For 12 crystals of space group Imma I ran PET-OMAD-S calculations in UPET. The table gives the resulting maximum zone-centre phonon frequency without LO shift and transverse speed of sound.

| crystal | max. phonon at Γ, no LO shift (cm⁻¹) | transverse speed of sound (km/s) |
|---|---|---|
| Ge2SnN4 | 769.74 | 4.055 |
| TiCoCuO4 | 618.17 | 3.134 |
| AlCuW | 543.70 | 2.977 |
| AlCuAg | 475.18 | 2.683 |
| TiSnS4 | 348.74 | 2.609 |
| AlCuIr | 542.20 | 2.502 |
| TiVRe | 395.90 | 2.373 |
| HfSnS4 | 327.60 | 2.353 |
| ZrVRe | 324.63 | 1.984 |
| ZrNbW | 284.95 | 1.957 |
| ZrTaW | 239.09 | 1.826 |
| MgPtPb | 297.65 | 1.697 |

The maximum zone-centre phonon frequency without LO shift and the transverse speed of sound tend to rise together in this table. One exception: AlCuIr has a higher maximum zone-centre phonon frequency without LO shift than AlCuAg, 542.20 cm⁻¹ against 475.18 cm⁻¹, but its transverse speed of sound is lower, 2.502 km/s against 2.683 km/s. The 3 crystals that contain zirconium have a mean transverse speed of sound of 1.922 km/s. The others average 2.709 km/s. Of all entries, Ge2SnN4 has the highest transverse speed of sound (4.055 km/s) and MgPtPb the lowest (1.697 km/s).